**Minimum direct gap, mean nearest-neighbour distance and density of crystals that contain caesium**

The table lists the minimum direct gap, mean nearest-neighbour distance and density of 9 crystals that contain caesium, all calculated with r2SCAN+D3(BJ) in GPAW. Whether all of these crystals can actually be made is not established by calculations of this kind, and some exist only as theoretical structures.

| crystal | structure | minimum direct gap (eV) | mean nearest-neighbour distance (Å) | density (g/cm³) |
|---|---|---|---|---|
| Cs3Bi | Fm-3m | 1.32 | 4.0188 | 5.049 |
| Cs2S | rutile | 1.47 | 3.3922 | 3.063 |
| CsPbIBr2 | P4/mmm | 1.66 | 3.2409 | 4.715 |
| CsKS | P4/nmm | 2.98 | 3.2195 | 3.219 |
| CsGeI3 | cubic perovskite | 0.54 | 3.2048 | 4.694 |
| CsPbICl2 | P4/mmm | 1.76 | 3.1325 | 4.401 |
| CsNaS | P4/nmm | 3.16 | 3.0667 | 3.516 |
| CsLiS | P4/nmm | 2.86 | 2.8486 | 3.731 |
| CsMgBiH6 | P3m1 | 3.41 | 1.9346 | 3.587 |

Of the crystals in the table, Cs3Bi has the largest mean nearest-neighbour distance, at 4.0188 Å, and CsMgBiH6 the smallest, at 1.9346 Å. The mean nearest-neighbour distance and the minimum direct gap broadly run against each other: crystals whose mean nearest-neighbour distance is larger mostly have a smaller minimum direct gap. Cs2S and CsGeI3 do not fit the pattern. With 3.3922 Å, Cs2S has a larger mean nearest-neighbour distance than CsGeI3 with 3.2048 Å, yet the minimum direct gap of Cs2S (1.47 eV) is larger than that of CsGeI3 (0.54 eV). Down the group the mean nearest-neighbour distance rises at each step: CsLiS 2.8486 Å, CsNaS 3.0667 Å, CsKS 3.2195 Å. The mean nearest-neighbour distance hardly separates CsPbIBr2 (3.2409 Å) from CsKS (3.2195 Å), yet the minimum direct gap does, at 1.66 eV and 2.98 eV.